This table covers 12 crystals that contain yttrium. The columns give Young's modulus and Fermi velocity, calculated with PBE in GPAW 26.7.0.

| crystal | structure | Young's modulus (GPa) | mean Fermi velocity (×10⁵ m/s) |
|---|---|---|---|
| CaY | CsCl type | 33 | 2.3 |
| YTe | WC type | 89 | 2.7 |
| YZr3 | Cu3Au type | 74 | 3.5 |
| YTe | zinc blende | 5 | 4.5 |
| YAg | CsCl type | 72 | 5.4 |
| YCu | CsCl type | 87 | 5.7 |
| YZnAlPd | F-43m | 46 | 6.0 |
| YB2 | P6/mmm | 353 | 6.0 |
| YGa2 | P6/mmm | 122 | 6.3 |
| YIn3 | Cu3Au type | 67 | 6.6 |
| YSn3 | Cu3Au type | 48 | 6.9 |
| YTe | rock salt | 60 | 7.6 |

The Young's modulus is highest for YB2 (353 GPa) and lowest for YTe (zinc blende) (5 GPa). No clear link between the Fermi velocity and the Young's modulus appears here.